For 12 crystals with the zinc-blende structure, we calculated the band gaps with MS2 in GPAW 26.7.0, and the results are gathered in the table below. All structures had first been relaxed with PBEsol, and the calculations were then done on those structures. The mean atomic mass is not a calculated result. It follows directly from the chemical formula.

| crystal | mean atomic mass (u) | band gap (eV) |
|---|---|---|
| InAs | 94.87 | 0.0 |
| InN | 64.41 | 0.0 |
| GeSn | 95.67 | 0.0 |
| GaSb | 95.74 | 0.4 |
| CdSe | 95.69 | 0.9 |
| SiGe | 50.36 | 0.9 |
| BAs | 42.87 | 1.5 |
| GaP | 50.35 | 1.9 |
| AlP | 28.98 | 2.0 |
| ZnS | 48.72 | 2.6 |
| MgTe | 75.95 | 3.2 |
| BN | 12.41 | 5.0 |

There is a general tendency for the mean atomic mass to be lower in crystals whose band gap is larger. An exception appears with MgTe and BAs. The mean atomic mass of MgTe is higher (75.95 u, against 42.87 u for BAs), even though MgTe has the larger band gap (3.2 eV, against 1.5 eV).